We calculated density of states near the Fermi level, change in volume per atom and distance to the site's neighbours for 13 point defects in crystals that contain silicon. All values come from PBE calculations carried out in GPAW.

```
crystal   crystal structure                                                               defect  DOS within 0.4 eV of the Fermi level (states/eV per atom)  change in volume (%)  mean distance to neighbours (Å)
NiSi2              fluorite                                                             12.5% Bi                                                        0.4                  12.0                            2.603
Si3Ge4Sn               P3m1                                           Ga-doped, cell of 32 atoms                                                        0.1                  -1.6                            2.457
TaSiC2                 P3m1                                                               25% As                                                        0.3                  16.1                            2.381
Si5Ge6Pb               P3m1                                                               20% Ga                                                        0.2                   1.3                            2.506
HfCo2Si2             I4/mmm  Sc-doped, −1.5% biaxial strain in the (001) plane, cell of 25 atoms                                                        0.5                   0.1                            2.956
Si4GeC3                Amm2                                                              16.7% B                                                        0.1                   2.6                            2.006
TaSiGe               P3_212                                            V-doped, cell of 27 atoms                                                        0.3                  -1.1                            2.717
MoSi2                I4/mmm                                                               20% Ta                                                        0.2                   1.8                            2.657
MoSiGe                 I4mm                                                             11.1% Cu                                                        0.3                  -0.4                            2.659
MoSi2C3                P3m1                                                               25% Sb                                                        0.4                  18.5                            2.399
SiGeC                  C2/m                                                             8.33% Ga                                                        0.1                   0.3                            2.036
Zr2Si                I4/mcm                                                               25% Ta                                                        0.5                  -4.8                            3.157
LaTiSi2              Pmc2_1                                                               25% Nb                                                        0.7                  -0.1                            2.685
```

Among these crystals, Zr2Si with 25% Ta has the largest distance to the site's neighbours, 3.157 Å, and Si4GeC3 with 16.7% B has the smallest, 2.006 Å. In most pairs of crystals, the one with the larger distance to the site's neighbours also has the higher density of states near the Fermi level. A departure from this pattern is seen for MoSi2 with 20% Ta and MoSi2C3 with 25% Sb. Their distances to the site's neighbours are 2.657 Å and 2.399 Å, so MoSi2 with 20% Ta has the larger distance to the site's neighbours, but the densities of states near the Fermi level are 0.2 states/eV per atom and 0.4 states/eV per atom, so the density of states near the Fermi level of MoSi2 with 20% Ta is lower. Although the distance to the site's neighbours of MoSiGe with 11.1% Cu (2.659 Å) is close to that of LaTiSi2 with 25% Nb (2.685 Å), the two differ noticeably in density of states near the Fermi level, with 0.3 states/eV per atom against 0.7 states/eV per atom. The 4 crystals that contain carbon have a mean distance to the site's neighbours of 2.205 Å, compared with 2.711 Å for the others.